# Table of maximum zone-centre phonon frequency without LO shift, density and band gap for crystals of space group R3m

The table below gives the maximum zone-centre phonon frequency without LO shift, density and band gap of 6 crystals of space group R3m, as calculated with r2SCAN in VASP. Unlike the other columns, the mean atomic mass requires no calculation, being fixed by the formula. These calculations leave open whether every crystal listed can be synthesised. Several of them exist only on paper.

```
crystal	mean atomic mass (u)	max. phonon at Γ, no LO shift (cm⁻¹)	density (g/cm³)	band gap (eV)
MgSnN2	43	679.0	5.05	0.00
AlBSbAs	59	557.1	4.58	0.00
AlGaSbP	62	379.1	4.23	0.66
InBSbP	70	681.0	5.27	0.68
MnCdSe2	81	215.4	4.95	0.75
MgScGaO4	29	684.9	4.27	3.87
```

With respect to maximum zone-centre phonon frequency without LO shift, InBSbP and MgScGaO4 are almost alike, at 681.0 cm⁻¹ and 684.9 cm⁻¹. With respect to band gap, they are not: 0.68 eV against 3.87 eV. For the crystals listed, knowledge of the maximum zone-centre phonon frequency without LO shift gives little indication of the band gap.